### Calculated outward shift of the neighbours and maximum gap near the Fermi level for point defects in crystals that contain aluminium

For 8 point defects in crystals that contain aluminium I have put together the outward shift of the neighbours and maximum gap near the Fermi level below. None of these numbers are measured. They come from PBE calculations run in the unnamed plane-wave code.

| crystal | crystal structure | defect | mean outward shift of neighbours (Å) | max. gap near the Fermi level (eV) |
|---|---|---|---|---|
| GaAlAs2 | P-4m2 | As-on-Ga antisite, cell of 32 atoms | 0.1 | 0.2 |
| Al5As3P2 | R3m | Al-on-P antisite (site 2 of 2), cell of 70 atoms | 0.2 | 0.5 |
| ScAlN2 | Pmn2_1 | N vacancy (next to 3 Al and 1 Sc), cell of 31 atoms | 0.0 | 1.2 |
| AlGaCu2S4 | I-4 | Al-on-Ga antisite, cell of 32 atoms | 0.0 | 1.2 |
| Al7As6P | R3m | P-on-As antisite (site 3 of 6), cell of 56 atoms | -0.1 | 1.4 |
| YSc2Al2InN6 | P1 | Sc vacancy (site 2 of 2), cell of 35 atoms | 0.3 | 1.9 |
| ZnAl6SiN8 | Pm | N vacancy (site 6 of 6), cell of 31 atoms | 0.0 | 2.2 |
| Al3GaO6 | R3 | Al vacancy (site 3 of 3), cell of 69 atoms | 0.2 | 4.2 |

I could not find any clear connection between the maximum gap near the Fermi level and the outward shift of the neighbours in these crystals. Averaged over the 3 crystals that contain arsenic, the maximum gap near the Fermi level is 0.7 eV. For the remaining crystals the mean is 2.1 eV. The maximum gap near the Fermi level is largest for the Al vacancy in Al3GaO6 (4.2 eV) and smallest for the As-on-Ga antisite in GaAlAs2 (0.2 eV).